Tin-doped crystals that contain gallium: computed substitution energy, density of states near the Fermi level, distance to the site's neighbours and change in volume per atom

Each row is one of 6 tin-doped crystals that contain gallium. The columns hold the substitution energy, density of states near the Fermi level, distance to the site's neighbours and change in volume per atom. We calculated them in VASP with PBE.

| crystal | crystal structure | defect | substitution energy (eV) | DOS within 0.4 eV of the Fermi level (states/eV per atom) | mean distance to neighbours (Å) | change in volume (%) |
|---|---|---|---|---|---|---|
| Nb3Ga | Pm-3n | Sn-doped, cell of 32 atoms | 0.2 | 1.26 | 2.96 | 1.106 |
| GaInPt | half-Heusler | Sn-doped, cell of 24 atoms | 0.1 | 0.45 | 2.76 | 1.498 |
| GaInSbAs | R3m | Sn-doped, cell of 28 atoms | 0.7 | 0.17 | 2.78 | 0.786 |
| AlGa3As2N2 | P3m1 | Sn-doped, cell of 32 atoms | 2.0 | 0.13 | 2.14 | 2.724 |
| Ga4PN3 | P3m1 | Sn-doped, cell of 32 atoms | 2.3 | 0.13 | 2.58 | 1.809 |
| AlGaPN | Pmm2 | Sn-doped, cell of 32 atoms | 1.2 | 0.07 | 2.33 | 1.877 |

Compare the distance to the site's neighbours with the density of states near the Fermi level. On the whole, a larger distance to the site's neighbours comes with a higher density of states near the Fermi level. Take Sn-doped GaInSbAs and Sn-doped GaInPt. The distance to the site's neighbours of Sn-doped GaInSbAs is larger, 2.78 Å against 2.76 Å. But its density of states near the Fermi level is lower, 0.17 states/eV per atom against 0.45 states/eV per atom.

We treat the defects as neutral. Atoms added or removed are exchanged with the pure elements, and the energies are given on that basis.